Minimum optical phonon frequency, maximum zone-centre phonon frequency without LO shift and mean nearest-neighbour distance in crystals of space group P-3m1 that contain oxygen, calculated values

The minimum optical phonon frequency, maximum zone-centre phonon frequency without LO shift and mean nearest-neighbour distance shown for these 14 crystals of space group P-3m1 that contain oxygen come from rigid-ion Morse calculations run in LAMMPS 22 Jul 2025.

```
crystal,min. optical phonon at Γ (cm⁻¹),"max. phonon at Γ, no LO shift (cm⁻¹)",mean nearest-neighbour distance (Å)
Li2MgSiO4,-314.13,1453.34,1.84
MgCu2SiO4,-178.86,1089.50,1.85
Ca3ZrTi2O9,-122.93,972.17,2.09
Mg2TiO4,-63.19,832.35,1.86
ScAlCu2O4,-61.73,918.46,1.89
Ba2MgO3,-60.49,517.76,2.49
Sc2O3,-34.35,701.46,2.12
BaSr2MgSi2O8,-25.67,934.71,1.84
Ba2SrO3,80.53,436.73,2.67
Ba2CaTi3O9,86.80,790.90,2.13
Gd2O3,89.08,496.25,2.31
Ba2SrSn3O9,96.36,808.50,2.22
BaSr2Ti3O9,122.56,787.66,2.13
Ca2MgO3,158.79,625.63,2.28
```

In most cases, a crystal with a higher maximum zone-centre phonon frequency without LO shift has a smaller mean nearest-neighbour distance. Ba2SrSn3O9 runs against this: its maximum zone-centre phonon frequency without LO shift is higher than that of Sc2O3 (808.50 cm⁻¹ against 701.46 cm⁻¹), yet its mean nearest-neighbour distance is larger (2.22 Å against 2.12 Å).

In the table of phonon frequencies, a negative value denotes an imaginary frequency. Such a mode shows that the structure is not stable in this form. These calculations say nothing about whether every crystal listed can be made, and some are known only on paper.